Overview of the calculated mean nearest-neighbour distance, net spin moment per atom and density of crystals that contain gallium

Listed below are the mean nearest-neighbour distance, net spin moment per atom and density of 7 crystals that contain gallium, as calculated with PBEsol using the unnamed code. The mean atomic mass depends only on the chemical formula and is therefore not a result of the calculations.

<table>
<tr><th>crystal</th><th>mean nearest-neighbour distance (Å)</th><th>mean atomic mass (u)</th><th>net moment per atom (μB)</th><th>density (g/cm³)</th></tr>
<tr><td>Gd2GaAu2Bi (P-6m2)</td><td>2.851</td><td>164.52</td><td>2.418</td><td>11.98</td></tr>
<tr><td>Mn2GaCo4Ge (R-3m)</td><td>2.428</td><td>61.00</td><td>1.128</td><td>9.03</td></tr>
<tr><td>CsEuGa4H4 (P2/m)</td><td>1.869</td><td>56.78</td><td>0.671</td><td>5.55</td></tr>
<tr><td>GdY3Ga4O12 (Pm)</td><td>2.031</td><td>44.74</td><td>0.350</td><td>6.76</td></tr>
<tr><td>BaCaGaRuO6 (F-43m)</td><td>2.109</td><td>44.42</td><td>0.294</td><td>6.18</td></tr>
<tr><td>GaRu6Sn (P-6m2)</td><td>2.681</td><td>99.36</td><td>0.189</td><td>11.58</td></tr>
<tr><td>Hf3Ti2Ga3 (P6_3/mcm)</td><td>2.713</td><td>105.05</td><td>0.081</td><td>9.87</td></tr>
</table>

For the crystals in the table, the net spin moment per atom gives no clear indication of the mean atomic mass. The calculations do not establish that each of these crystals can be made, and several are known only as hypothetical structures.